The table lists the work function and surface energy of 14 films with (001) faces, calculated with PBE in CP2K.

| crystal | crystal structure | film | work function (eV) | surface energy (J/m²) |
|---|---|---|---|---|
| Ta2NbC3(001) | Immm | 9.5 Å | 4.1 | 3.440 |
| W2Mo(001) | Fmmm | 13.5 Å | 4.9 | 3.281 |
| TaNb2C3(001) | Immm | 14.3 Å | 3.8 | 2.977 |
| Ta(001) | bcc | 10.0 Å | 3.8 | 2.545 |
| Ta3SiGe5(001) | C2 | 20.3 Å | 4.4 | 1.652 |
| ZrSi2(001) | Cmcm | 7.4 Å | 4.5 | 1.548 |
| AlPt(001) | P2_13 | 4.9 Å | 4.7 | 1.410 |
| TiN(001) | rock salt | 10.5 Å | 3.0 | 1.251 |
| SrRuO3(001) | Pnma | 11.1 Å | 4.6 | 1.070 |
| NbGe2(001) | I4/mmm | 17.0 Å | 4.3 | 1.054 |
| YO(001) | rock salt | 14.5 Å | 2.8 | 0.762 |
| SrSi(001) | Cmcm | 12.2 Å | 2.9 | 0.592 |
| PdTe2(001) | Pa-3 | 10.2 Å | 4.6 | 0.282 |
| CdSe(001) | rock salt | 8.6 Å | 5.1 | 0.253 |

No clear link between work function and surface energy appears in these data.